The table holds calculated minimum direct gap, electron affinity and ionisation energy. It covers 16 single layers. The method is PBE, and the program is CP2K 2026.2.

| crystal | minimum direct gap (eV) | electron affinity (eV) | ionisation energy (eV) |
|---|---|---|---|
| ZnCl2 | 4.447 | 3.5 | 7.956 |
| PbF2 | 4.607 | 3.6 | 7.024 |
| CdPbBr4 | 3.263 | 3.9 | 6.779 |
| ZrHf3S8 | 1.291 | 5.3 | 6.626 |
| HgGeI4 | 1.472 | 5.0 | 6.169 |
| ZrSn2Se6 | 0.688 | 5.7 | 5.977 |
| Hf4TeSe4S3 | 0.610 | 5.1 | 5.720 |
| ZnSnI4 | 1.792 | 4.0 | 5.641 |
| NbReWS6 | 1.401 | 4.4 | 5.615 |
| TaRhSe4 | 0.197 | 4.9 | 5.126 |
| MgSnO2 | 2.311 | 2.8 | 5.050 |
| InI | 2.187 | 2.8 | 4.963 |
| MgZnO2 | 2.623 | 3.6 | 4.896 |
| Ga3P2N | 0.911 | 4.0 | 4.880 |
| GaSb3Te4Se2 | 0.605 | 4.2 | 4.797 |
| Al3P2N | 1.899 | 2.8 | 4.706 |

A larger minimum direct gap tends to go with a smaller electron affinity. CdPbBr4 and Al3P2N are one exception to this. The minimum direct gap of CdPbBr4 is larger (3.263 eV against 1.899 eV). Its electron affinity is larger (3.9 eV against 2.8 eV). A further case runs against the tendency. For ZrHf3S8, the minimum direct gap is 1.291 eV, and for GaSb3Te4Se2 it is 0.605 eV. The electron affinity of ZrHf3S8 is larger, at 5.3 eV compared to 4.2 eV for GaSb3Te4Se2. The 4 crystals that contain selenium have a mean minimum direct gap of 0.525 eV. The others have a mean of 2.350 eV.